In the table below are the maximum atomic spin moment and band gap of 11 crystals of three elements. These values were not taken from elsewhere but calculated by us with HSEsol in VASP. The structures used here were relaxed beforehand with rev-vdW-DF2.

```
crystal,structure,max. spin moment of an atom (μB),band gap (eV)
NiPS3,C2/m,1.45,2.65
Mn2BiCl,P4mm,4.10,0.00
FeSbO3,P4mm,4.07,2.64
TiCrS4,P2/m,2.84,0.00
NiSnBr6,R3,1.58,2.66
TiFeCl6,R3,3.62,1.71
HfVTe4,P2/m,1.88,0.00
FePS3,C2/m,3.50,2.57
ScFeCl6,R3,4.09,2.88
MnPTe3,C2/m,4.25,0.00
CrSBr,Pmmn,3.10,1.69
```

The maximum atomic spin moment and the band gap do not appear to be connected in any clear way for these crystals. For the rest of the table the mean band gap is 1.00 eV, whereas for the 4 crystals that contain iron it is 2.45 eV. Mn2BiCl and ScFeCl6 have almost the same maximum atomic spin moment (4.10 μB and 4.09 μB), yet their band gap differs clearly, at 0.00 eV and 2.88 eV.